## Crystals that contain oxygen: band gaps

We ran HSE06@PBE calculations in GPAW 26.7.0 for 16 crystals that contain oxygen. The table shows the resulting band gaps. All crystal structures had been relaxed with r2SCAN before these calculations. The column with mean atomic mass needs no calculation. The formula fixes it.

| crystal | mean atomic mass (u) | band gap (eV) |
|---|---|---|
| W3MoO12 (I4mm) | 52.47 | 2.0 |
| Ge3N2O3 (Cmc2_1) | 36.74 | 2.8 |
| LiGaO2 (Pna2_1) | 27.17 | 5.0 |
| Ba2NbAlO6 (P4/mmm) | 49.05 | 2.4 |
| Si2GePbO8 (P3) | 38.67 | 3.7 |
| Nb2O5 (Cm) | 37.97 | 4.5 |
| MgSiO3 (R-3c) | 20.08 | 5.7 |
| YAl3O6 (R3) | 26.58 | 6.9 |
| SiGeO4 (P6_3mc) | 27.45 | 6.3 |
| CaSO4 (Cmcm) | 22.69 | 8.1 |
| K2BrClO6 (R3m) | 28.95 | 5.9 |
| BaMgC2O6 (R-3m) | 28.17 | 6.1 |
| Ba3SrNb2O9 (P-3m1) | 55.29 | 4.9 |
| Si2GeSnO8 (Imm2) | 31.29 | 4.6 |
| KYSn2O6 (Amm2) | 46.14 | 3.2 |
| Bi2O3 (P-3m1) | 93.19 | 2.1 |

Where the band gap is larger, the mean atomic mass is usually lower. Compare Ba3SrNb2O9 and Ge3N2O3. Ba3SrNb2O9 has a larger band gap (4.9 eV, against 2.8 eV for Ge3N2O3), but a higher mean atomic mass (55.29 u, against 36.74 u). In band gap, W3MoO12 sits at the bottom with 2.0 eV. CaSO4 sits at the top with 8.1 eV.